**Crystals with the cubic perovskite structure: calculated bulk modulus and volume per atom**

I calculated the bulk modulus and volume per atom of 12 crystals with the cubic perovskite structure with PBEsol in CP2K and list the results in the table below.

```
crystal	bulk modulus (GPa)	volume per atom (Å³)
CaSiO3	223	9.3
PbTiO3	188	12.2
BaGeO3	146	12.3
BaTiO3	177	12.8
MoPbO3	204	12.9
SrNbO3	187	13.1
SrHfO3	172	13.7
SrSnO3	135	13.9
SrPbO3	103	15.9
CsSnBr3	22	39.8
CsSrBr3	19	41.5
CsPbBr3	21	42.2
```

A higher bulk modulus mostly goes along with a smaller volume per atom in this set. An exception: SrNbO3 has a higher bulk modulus than BaGeO3 (187 GPa against 146 GPa), yet its volume per atom of 13.1 Å³ is larger than the 12.3 Å³ of BaGeO3.